Using UPET and PET-MAD-S 1.6, we determined the distance to the site's neighbours and change in volume per atom of 8 point defects in crystals that contain hafnium. The table summarizes these results.

| crystal | crystal structure | defect | mean distance to neighbours (Å) | change in volume (%) |
|---|---|---|---|---|
| HfNb2 | P-3m1 | 16.7% Mn | 3.0143 | -3.2 |
| HfTiSi2 | P2_1/m | 25% Zr, +3% biaxial strain in the (100) plane | 2.7613 | 0.3 |
| ZrHfN2 | P4/mmm | C-doped, cell of 32 atoms | 2.2571 | 0.5 |
| Zr2HfTi2N5 | R-3m | 6.67% C | 2.1383 | 0.5 |
| ZrHf3Mo2N6 | R3 | Pb-doped, cell of 48 atoms | 2.5144 | 1.1 |
| HfTa2AlC2 | P-6m2 | Sn-doped, cell of 36 atoms | 3.0628 | 1.3 |
| Hf2HC | R-3m | P-doped, cell of 28 atoms | 2.4518 | 3.7 |
| Hf3NbN4 | Pm-3m | 6.25% Se | 2.5232 | 4.5 |

The largest distance to the site's neighbours in the table was found for Sn-doped HfTa2AlC2, at 3.0628 Å, and the smallest for Zr2HfTi2N5 with 6.67% C, at 2.1383 Å. No clear relation between the change in volume per atom and the distance to the site's neighbours was found in this table. For the 4 crystals that contain nitrogen, the mean distance to the site's neighbours came to 2.3582 Å. For the remaining crystals it came to 2.8226 Å.